# The density and volume per atom of crystals that contain tellurium

The table covers 8 crystals that contain tellurium. Its columns give the density and volume per atom, as calculated with PBE+D4 in VASP. The mean atomic mass was not computed in the calculations. It is derived from the formula.

| crystal | structure | density (g/cm³) | mean atomic mass (u) | volume per atom (Å³) |
|---|---|---|---|---|
| BeTe | zinc blende | 5.2 | 68 | 21.91 |
| CdTe | zinc blende | 5.8 | 120 | 34.65 |
| Ge2Sb2Te5 | Cm | 6.1 | 114 | 30.95 |
| TiTe2 | CdI2 type | 6.5 | 101 | 25.71 |
| MoTe2 | P6_3/mmc | 8.0 | 117 | 24.30 |
| BiTe | rock salt | 8.5 | 168 | 32.84 |
| PbTe | CsCl type | 8.6 | 167 | 32.34 |
| NbTe | WC type | 8.7 | 110 | 21.14 |

The table shows a tendency. The higher the mean atomic mass, the larger the volume per atom, in most cases. The tendency does not hold for MoTe2 and Ge2Sb2Te5. The mean atomic mass of MoTe2 is higher: 117 u against 114 u. But its volume per atom is smaller: 24.30 Å³ against 30.95 Å³. The smallest volume per atom is found for NbTe, with 21.14 Å³. The largest is found for CdTe, with 34.65 Å³.